# The band gap, electron affinity and ionisation energy of single layers that contain sulfur

For this report I calculated the band gap, electron affinity and ionisation energy of 10 single layers that contain sulfur, using HSE06 in VASP 6.6.1, and the results are gathered in the table below. All structures had first been relaxed with LDA, and these relaxed structures were then used for the calculations.

```
crystal,band gap (eV),electron affinity (eV),ionisation energy (eV)
Sb2S3,1.083,4.83,5.9
CrSBr,2.042,4.79,6.8
MoS2,2.435,3.89,6.3
Sn2Se3S,1.522,5.05,6.6
SnS,1.500,3.49,5.0
Hf4SeS7,1.759,4.93,6.7
TiS2,0.468,5.44,5.9
ZrS2,1.886,5.00,6.9
HfS2,1.981,4.88,6.9
ZrSnSe2S2,0.000,6.15,6.2
```

The data suggest that the ionisation energy tends to increase with the band gap, even if not every crystal follows this. MoS2 goes against this. Its band gap is larger than that of ZrS2 (2.435 eV against 1.886 eV), yet its ionisation energy is lower (6.3 eV against 6.9 eV).